### Mean nearest-neighbour distance and work function of sheets that contain tellurium

We calculated the mean nearest-neighbour distance and work function of 17 sheets that contain tellurium with PBEsol, using GPAW, and list them in the table.

| crystal | mean nearest-neighbour distance (Å) | work function (eV) |
|---|---|---|
| Ga2PbTe4 | 2.8577 | 4.98 |
| ZrTiSn2Te8 | 2.8070 | 5.06 |
| GaSbTe2Se | 2.7898 | 4.94 |
| HfSn2Te4SeS | 2.7296 | 5.24 |
| TaMo3Te8 | 2.7134 | 4.97 |
| VSnTe4 | 2.7106 | 4.95 |
| ZrHfTeSe3 | 2.6897 | 5.05 |
| TaCrTe4 | 2.6825 | 4.63 |
| Zr3TiP2Te4 | 2.6605 | 5.07 |
| Zr2SnTeSe3S2 | 2.6265 | 5.43 |
| ZrHf2TiTeSe7 | 2.6240 | 5.16 |
| TaAlTe2Se2 | 2.6099 | 4.72 |
| ZrTaTe2S2 | 2.5920 | 4.76 |
| Nb3WTe6S2 | 2.5682 | 5.04 |
| ZrTi3TeSe7 | 2.5578 | 5.27 |
| TiTeS | 2.5166 | 5.09 |
| CoTe2 | 2.5126 | 4.93 |

Sorting the crystals by mean nearest-neighbour distance leaves their work function without any recognisable pattern.